**Results for crystals of two elements: maximum atomic spin moments**

For this part of the work we calculated the maximum atomic spin moments of 12 crystals of two elements, using WC as implemented in GPAW, and the results are collected in the table below. The geometries entering these calculations come from an earlier relaxation with PBEsol. No calculation stands behind the mean atomic mass, which we obtained from the formula of each crystal.

| crystal | mean atomic mass (u) | max. spin moment of an atom (μB) |
|---|---|---|
| VO2 (Pnma) | 27.65 | 1.01 |
| MnF2 (rutile) | 30.98 | 4.48 |
| MnO (R-3m) | 35.47 | 4.16 |
| CoO (R-3m) | 37.47 | 2.30 |
| CoO (R3m) | 37.47 | 2.00 |
| FeCo4 (C2/m) | 58.32 | 2.47 |
| Co3Ni (P2/m) | 58.87 | 1.68 |
| Co8Pt (I4/mmm) | 74.06 | 1.66 |
| Nb7Fe6 (R-3m) | 75.80 | 1.09 |
| MnTe (Cmcm) | 91.27 | 3.54 |
| HfFe2 (P6_3/mmc) | 96.73 | 1.65 |
| FePb (P6/mmm) | 131.52 | 2.24 |

Among these crystals, MnF2 has the largest maximum atomic spin moment, at 4.48 μB, while VO2 has the smallest, at 1.01 μB. Within this set, the maximum atomic spin moment does not follow the mean atomic mass in any recognisable way. The mean maximum atomic spin moment of the 3 crystals that contain manganese is 4.06 μB. The crystals that remain have a mean maximum atomic spin moment of 1.79 μB.